Computed distance to the site's neighbours, maximum gap near the Fermi level and change in volume per atom of point defects in crystals that contain arsenic

This table gives calculated values of the distance to the site's neighbours, maximum gap near the Fermi level and change in volume per atom for 12 point defects in crystals that contain arsenic. The calculations used r2SCAN+D3(BJ) and were carried out in the unnamed plane-wave code.

```
crystal     crystal structure                      defect  mean distance to neighbours (Å)  max. gap near the Fermi level (eV)  change in volume (%)
ZnCdSi2As4                I-4  Hg-doped, cell of 64 atoms                           2.6172                                 1.3                 0.704
Ga2SbAs                  Pmm2                    8.33% Sn                           2.5952                                 0.3                 0.928
Al4As3P                  Amm2  Hg-doped, cell of 64 atoms                           2.5746                                 1.5                 0.600
GaAs              zinc blende  In-doped, cell of 54 atoms                           2.5745                                 1.0                 0.885
AlIn5As6                   Cm   P-doped, cell of 36 atoms                           2.5092                                 0.5                −0.583
Al2AsP                   P3m1   S-doped, cell of 48 atoms                           2.4426                                 1.3                −0.358
ZnGeAs2                 I-42d  Ga-doped, cell of 40 atoms                           2.4287                                 0.7                −0.179
BeCdSn2As4              I-42m  Li-doped, cell of 40 atoms                           2.4086                                 0.3                 1.199
InAs              zinc blende  Ru-doped, cell of 32 atoms                           2.3731                                 0.4                −1.469
Al5As2P3                I-4m2  Si-doped, cell of 50 atoms                           2.3618                                 1.8                −0.643
Al3B2AsP4                 R3m   O-doped, cell of 40 atoms                           2.2629                                 0.6                 0.580
AsPO4                    Pnma   V-doped, cell of 48 atoms                           1.7084                                 3.6                 1.714
```

The largest distance to the site's neighbours in the table belongs to Hg-doped ZnCdSi2As4, with 2.6172 Å. The smallest distance to the site's neighbours is that of V-doped AsPO4, with 1.7084 Å. The maximum gap near the Fermi level does not follow the distance to the site's neighbours in any recognizable way across the crystals listed. For Ru-doped InAs the distance to the site's neighbours is 2.3731 Å and for Si-doped Al5As2P3 it is 2.3618 Å, almost the same value, while the maximum gap near the Fermi level amounts to 0.4 eV for the former and 1.8 eV for the latter.